This table gives calculated values of the formation energy, density and band gap for 7 crystals of space group Pm. The calculations used PBE+D3(BJ) and were carried out in VASP.

| crystal | formation energy (eV/atom) | density (g/cm³) | band gap (eV) |
|---|---|---|---|
| ReWTe3Se | -0.0902 | 9.8 | 0.00 |
| Sb3AsTe4Se2 | -0.1176 | 6.5 | 0.20 |
| BiSbTe2Se | -0.2161 | 7.2 | 0.21 |
| WMo3Te5Se3 | -0.2997 | 8.2 | 0.00 |
| Bi2Sb2TeSe4S | -0.3165 | 6.8 | 0.26 |
| Re2W2Te3SeS4 | -0.3378 | 9.2 | 0.00 |
| Al8Se5S3 | -0.7481 | 3.1 | 1.19 |

On average, the band gap is 0.00 eV for the 3 crystals that contain tungsten and 0.46 eV for the others. A higher density is, for the most part, accompanied by a smaller band gap. A counterexample is provided by BiSbTe2Se and Sb3AsTe4Se2. With a density of 7.2 g/cm³, BiSbTe2Se exceeds the 6.5 g/cm³ of Sb3AsTe4Se2 in this respect, yet its band gap is larger: 0.21 eV, as opposed to 0.20 eV for Sb3AsTe4Se2. Band gaps calculated with PBE+D3(BJ) are generally smaller than measured values.